Formation energy, density of states near the Fermi level and degree of spin polarisation near the Fermi level in a set of crystals that contain iron

The following table contains calculated values: the formation energy, density of states near the Fermi level and degree of spin polarisation near the Fermi level of 13 crystals that contain iron, obtained with LDA in Quantum ESPRESSO 7.5. The mean atomic mass is included for reference. It is derived from the formula, not from the calculations.

| crystal | mean atomic mass (u) | formation energy (eV/atom) | DOS within 0.2 eV of the Fermi level (states/eV per atom) | degree of spin polarisation (%) |
|---|---|---|---|---|
| SrZrFe2O6 (P4/mmm) | 39 | -2.40 | 0.5 | 55.1 |
| Li2InFeO4 (I-4m2) | 31 | -1.87 | 0.6 | 72.0 |
| Mn2FeAuO4 (Pmmm) | 53 | -0.90 | 0.8 | 43.2 |
| Fe2CoNiB4 (Pm) | 34 | -0.46 | 0.5 | 56.6 |
| MnFe2NiB4 (Pm) | 34 | -0.46 | 0.5 | 43.3 |
| Fe2CoNiB2 (Fmm2) | 42 | -0.33 | 1.1 | 31.5 |
| FeCoNi4Pt2 (Pmmm) | 92 | -0.08 | 1.3 | 64.4 |
| FeSn (P6/mmm) | 87 | -0.06 | 1.0 | 46.3 |
| FeSb (NiAs type) | 89 | -0.05 | 0.9 | 32.6 |
| MnFe2Ni3 (P4/mmm) | 57 | -0.01 | 1.1 | 16.2 |
| Fe2Ni3 (R-3m) | 58 | 0.00 | 1.6 | 22.1 |
| MnFeCo3Ni3 (Pmmm) | 58 | 0.01 | 1.3 | 11.5 |
| Fe4Ni (Fmmm) | 56 | 0.03 | 1.1 | 14.0 |

On the whole, the crystals with the higher formation energy are those with the lower degree of spin polarisation near the Fermi level. FeCoNi4Pt2 and Mn2FeAuO4 form an exception: with formation energy values of -0.08 eV/atom and -0.90 eV/atom, the degree of spin polarisation near the Fermi level of FeCoNi4Pt2 (64.4 %) is higher than that of Mn2FeAuO4 (43.2 %). The highest degree of spin polarisation near the Fermi level is found for Li2InFeO4 and the lowest for MnFeCo3Ni3.